**Table of change in volume per atom and distance to the site's neighbours for point defects in crystals that contain germanium**

For 12 point defects in crystals that contain germanium we calculated change in volume per atom and distance to the site's neighbours with MACE-MPA-0, using MACE 0.3.16, and collected the results in the table.

| crystal | crystal structure | defect | change in volume (%) | mean distance to neighbours (Å) |
|---|---|---|---|---|
| GeNi2O4 | spinel | H-doped, cell of 28 atoms | 1.297 | 1.57 |
| Al2SiGeO7 | Cm | 14.3% F | 26.618 | 1.68 |
| SiGe3O8 | Cmmm | Sb-doped, cell of 24 atoms | 5.200 | 2.00 |
| Si3Ge2C | Cm | 16.7% B | 0.638 | 2.03 |
| Si3Ge3N8 | C2 | In-doped, cell of 28 atoms | 2.938 | 2.10 |
| Si5GeN8 | R-3m | S-doped, cell of 28 atoms | 4.906 | 2.13 |
| SiGe5N8 | I-4 | 6.25% S | 4.750 | 2.23 |
| Cu2GeS3 | Imm2 | Zn-doped, cell of 30 atoms | 1.239 | 2.36 |
| Si2Ge3Sn | Cm | Ga-doped, cell of 36 atoms | 0.526 | 2.49 |
| Ge | diamond | 12.5% As | 0.823 | 2.53 |
| Ta3SiGe5 | C2 | Hf-doped, cell of 27 atoms | 0.903 | 2.81 |
| Zr6Co4Si5Ge | Cm | 16.7% Sc | -0.104 | 3.09 |

The distance to the site's neighbours ranges from 1.57 Å for H-doped GeNi2O4 up to 3.09 Å for Zr6Co4Si5Ge with 16.7% Sc. There is a tendency for the change in volume per atom to be smaller in crystals whose distance to the site's neighbours is larger. S-doped Si5GeN8 and H-doped GeNi2O4 go against this. The distance to the site's neighbours is 2.13 Å for S-doped Si5GeN8 and 1.57 Å for H-doped GeNi2O4, while the change in volume per atom is 4.906 % for S-doped Si5GeN8 and 1.297 % for H-doped GeNi2O4, so S-doped Si5GeN8 has the larger change in volume per atom despite its larger distance to the site's neighbours. Likewise, SiGe5N8 with 6.25% S has a larger distance to the site's neighbours than Si3Ge2C with 16.7% B (2.23 Å and 2.03 Å), but the change in volume per atom of SiGe5N8 with 6.25% S is larger, at 4.750 % for SiGe5N8 with 6.25% S against 0.638 % for Si3Ge2C with 16.7% B. A mean distance to the site's neighbours of 1.75 Å holds for the 3 crystals that contain oxygen, compared with 2.42 Å for the others.